### Crystals that contain manganese: volume per atom and net spin moment per atom

The table lists volume per atom and net spin moment per atom for 8 crystals that contain manganese. All values were calculated with PBE in VASP.

```
crystal             volume per atom (Å³)  net moment per atom (μB)
Mg3MnTe4 (P-4m2)                   33.55                     0.000
MnGaCu2Se4 (I-4)                   22.54                     0.500
V4MnSb2 (I4/mcm)                   16.50                     0.000
Zr3Mn8Al (P3m1)                    13.75                     0.183
Mn2Al6Cu3Re (C2/m)                 13.53                     0.416
MnFeCoPt (Amm2)                    13.32                     2.198
Mn2Co3Pt2 (I4/mmm)                 12.29                     0.741
Mn2FeCoP2 (Pmc2_1)                 11.27                     0.955
```

Crystals with a larger net spin moment per atom mostly have a smaller volume per atom. Compare MnGaCu2Se4 with Zr3Mn8Al. MnGaCu2Se4 has the larger net spin moment per atom: 0.500 μB against 0.183 μB. Its volume per atom is larger, though: 22.54 Å³ against 13.75 Å³. 3 crystals here contain cobalt. Their mean volume per atom is 12.29 Å³. For the others, it is 19.97 Å³. The volume per atom ranges from 11.27 Å³ for Mn2FeCoP2 to 33.55 Å³ for Mg3MnTe4.